Table: band gaps of crystals of space group R3m

This entry records the band gaps of 12 crystals of space group R3m. The values came from rev-vdW-DF2 calculations run in Quantum ESPRESSO 7.5. Structures used here came from an earlier relaxation with PBEsol. Mean atomic mass was not a result of the runs. It was worked out from each formula.

```
crystal,mean atomic mass (u),band gap (eV)
Al3Ga2Sb2As3,68.87,0.000
ScAlN2,24.99,3.005
Si5Ge3Sn2,59.57,0.000
InAlN2,42.45,0.809
AlBP2,24.93,0.444
Sc2Al2InN5,32.87,1.271
GeSn5C4,71.42,0.000
TiSiC2,24.99,1.254
GaAlN2,31.18,2.660
YAlN2,35.98,1.871
AlBN2,16.45,3.166
BaTiO3,46.64,2.347
```

Similar mean atomic mass did not mean similar band gap here. For ScAlN2 and AlBP2 the mean atomic mass was 24.99 u and 24.93 u, while the band gap was 3.005 eV and 0.444 eV. In most cases, a crystal with a higher mean atomic mass showed a smaller band gap. Against this tendency, the band gap of BaTiO3 (2.347 eV) was larger than that of AlBP2 (0.444 eV), even though BaTiO3 had the higher mean atomic mass (46.64 u against 24.93 u). For the 6 crystals that contain nitrogen, the mean band gap came to 2.130 eV. For the remaining crystals it came to 0.674 eV.